The table below covers 6 crystals of space group Pn-3m. The mean nearest-neighbour distance, band gap and density in it were calculated with PBEsol+D3, using SIESTA. You get the mean atomic mass straight from the formula, so it isn't a calculated result.

```
crystal,mean nearest-neighbour distance (Å),mean atomic mass (u),band gap (eV),density (g/cm³)
Au2S,2.253,142,1.95,10.0
Cu2Se,2.218,69,1.72,5.1
Na2O,2.154,21,0.66,1.7
Cu2O,1.822,48,0.54,6.4
Au2O,2.032,137,0.00,13.2
Ag2O,2.042,77,0.00,7.3
```

The mean nearest-neighbour distance spans from 1.822 Å for Cu2O up to 2.253 Å for Au2S. If you sort by mean nearest-neighbour distance, you'll see that the band gap mostly goes up along with it, so a larger mean nearest-neighbour distance tends to come with a larger band gap. If you compare Ag2O with Cu2O, it goes against the trend. Ag2O has the larger mean nearest-neighbour distance (2.042 Å against 1.822 Å), and still its band gap (0.00 eV) is smaller than that of Cu2O (0.54 eV). Now follow one series down a group of the periodic table: Cu2O 1.822 Å, Ag2O 2.042 Å, Au2O 2.032 Å. Here the mean nearest-neighbour distance doesn't move in one direction all the way.